Results for crystals that contain nitrogen: mean nearest-neighbour distance, density and minimum direct gap

For 16 crystals that contain nitrogen, the mean nearest-neighbour distance, density and minimum direct gap were calculated with LDA using CP2K 2026.2, and the table gives the results. The mean atomic mass comes from the chemical formula, not from the calculations.

```
crystal	structure	mean nearest-neighbour distance (Å)	mean atomic mass (u)	density (g/cm³)	minimum direct gap (eV)
Mg2ZnC3N6	C2/m	1.4609	20	3.088	3.129
B8AsN7	Fmm2	1.4829	16	2.764	2.021
AlBN2	Pmma	1.5276	16	2.437	2.840
B2PN	Amm2	1.5712	17	2.299	1.155
AlB5P3N3	Amm2	1.6006	18	2.425	0.407
AlBN2	P-4m2	1.6783	16	3.485	3.013
AgPN2	I-42d	1.8106	42	6.496	2.804
In2BN3	P3m1	1.8434	47	6.483	0.459
YAl3N4	P3m1	1.9120	28	3.978	2.525
InAlN2	R3m	1.9367	42	5.573	0.981
YGa5N6	P3m1	1.9609	43	5.944	1.723
VInN2Cl2	Cm	2.0431	44	4.123	1.410
ZnGeN2	R-3m	2.0566	42	7.464	1.139
Sc2AlGaN4	C2/m	2.1040	30	5.150	1.557
YSc3In3N7	R3m	2.2666	48	6.615	1.467
CsYCdN2	P-4m2	2.4688	72	5.168	1.344
```

Where the mean nearest-neighbour distance is larger, the mean atomic mass is usually higher too. Compare Sc2AlGaN4 with In2BN3: the mean nearest-neighbour distance is 2.1040 Å against 1.8434 Å, while the mean atomic mass is 30 u against 47 u, so Sc2AlGaN4 has the lower mean atomic mass despite the larger mean nearest-neighbour distance. The mean nearest-neighbour distance ranges from 1.4609 Å for Mg2ZnC3N6 to 2.4688 Å for CsYCdN2.